Calculated electron affinity, ionisation energy and band gap of films that contain iodine

Below are calculated electron affinity, ionisation energy and band gap for 9 films that contain iodine. The values come from HSE06 calculations run in VASP. Geometries were taken from a prior relaxation with PBE.

| crystal | crystal structure | film | electron affinity (eV) | ionisation energy (eV) | band gap (eV) |
|---|---|---|---|---|---|
| CsI(110) | CsCl type | 13.2 Å | 1.37 | 5.644 | 4.3 |
| CsRbI2(11-20) | – | 11 Å, Rb at the surface | 1.57 | 5.935 | 4.4 |
| LiI(10-10) | wurtzite | 15.8 Å | 1.95 | 7.301 | 5.3 |
| Li2ICl(11-20) | R-3m | 6.0 Å | 2.01 | 6.473 | 4.5 |
| TlI(001) | rock salt | 14.2 Å | 2.63 | 5.862 | 3.2 |
| CuI(10-10) | wurtzite | 14.9 Å | 2.88 | 5.660 | 2.8 |
| CsI3(001) | Pnma | 5.2 Å | 3.82 | 6.850 | 3.0 |
| BiSeI(010) | Pnma | 6.3 Å | 3.94 | 6.070 | 2.1 |
| Cu2HgI4(101) | I-42m | 16.7 Å | 4.25 | 6.166 | 1.9 |

Where the electron affinity is larger, the band gap is usually smaller. LiI(10-10) has a larger electron affinity than CsI(110), 1.95 eV against 1.37 eV, but a larger band gap, 5.3 eV against 4.3 eV. This runs against the trend. LiI(10-10) has the largest band gap in the table (5.3 eV), and Cu2HgI4(101) has the smallest band gap (1.9 eV).